# Mean nearest-neighbour distance and maximum atomic spin moment of crystals of three elements, calculated

The table below lists mean nearest-neighbour distance and maximum atomic spin moment for 7 crystals of three elements. All values were calculated with PBEsol in Quantum ESPRESSO.

| crystal | structure | mean nearest-neighbour distance (Å) | max. spin moment of an atom (μB) |
|---|---|---|---|
| ZrTiN2 | P-6m2 | 2.17 | 0.25 |
| CaNiCl5 | C2/c | 2.31 | 0.13 |
| MnFe2Si | Heusler | 2.39 | 2.40 |
| CaMnSi | P4/nmm | 2.57 | 1.91 |
| NiPtRh2 | P3m1 | 2.59 | 0.75 |
| MnFeTe2 | P-3m1 | 2.62 | 3.43 |
| Na3CrBr6 | P-31c | 2.63 | 2.79 |

The mean nearest-neighbour distance of Na3CrBr6 is the largest in the set (2.63 Å). The mean nearest-neighbour distance of ZrTiN2 is the smallest (2.17 Å). The trend is positive. Crystals whose maximum atomic spin moment is larger usually show a larger mean nearest-neighbour distance. MnFe2Si and NiPtRh2 go against this. MnFe2Si has the larger maximum atomic spin moment (2.40 μB against 0.75 μB), yet its mean nearest-neighbour distance is smaller: 2.39 Å against 2.59 Å.